**Calculated electron affinity, ionisation energy and minimum direct gap of single layers**

Below are 12 single layers with their electron affinity, ionisation energy and minimum direct gap, each calculated with LAK using VASP 6.6.1. The crystal structures were relaxed beforehand with PBE.

\begin{tabular}{lrrr}
\hline
crystal & electron affinity (eV) & ionisation energy (eV) & minimum direct gap (eV) \\
\hline
SrBi2O4 & 1.8 & 4.9 & 3.299 \\
GeS & 3.1 & 5.2 & 3.213 \\
YI3 & 3.3 & 6.9 & 3.659 \\
BiI3 & 3.8 & 6.8 & 3.147 \\
AsI3 & 3.9 & 6.4 & 2.549 \\
BiSbTe3 & 4.1 & 5.2 & 1.208 \\
Sc4Te3Se3 & 4.7 & 5.8 & 1.147 \\
ZrHf3S8 & 5.1 & 6.9 & 1.813 \\
Sn2Se3S & 5.2 & 6.5 & 1.348 \\
ZrTiPt2S8 & 5.4 & 6.4 & 1.066 \\
ZrHf2TiS8 & 5.6 & 6.7 & 1.144 \\
ZrPb3S8 & 6.7 & 7.1 & 0.790 \\
\hline
\end{tabular}

On the whole, a larger electron affinity goes with a smaller minimum direct gap, but not in every case. Compare ZrHf3S8 and BiSbTe3. The electron affinity is larger for ZrHf3S8 (5.1 eV against 4.1 eV), but the minimum direct gap of ZrHf3S8 is larger (1.813 eV against 1.208 eV), contrary to the trend. The minimum direct gap is largest for YI3, with 3.659 eV, and smallest for ZrPb3S8, with 0.790 eV. The mean minimum direct gap is 3.118 eV for the 3 crystals that contain iodine and 1.670 eV for all others.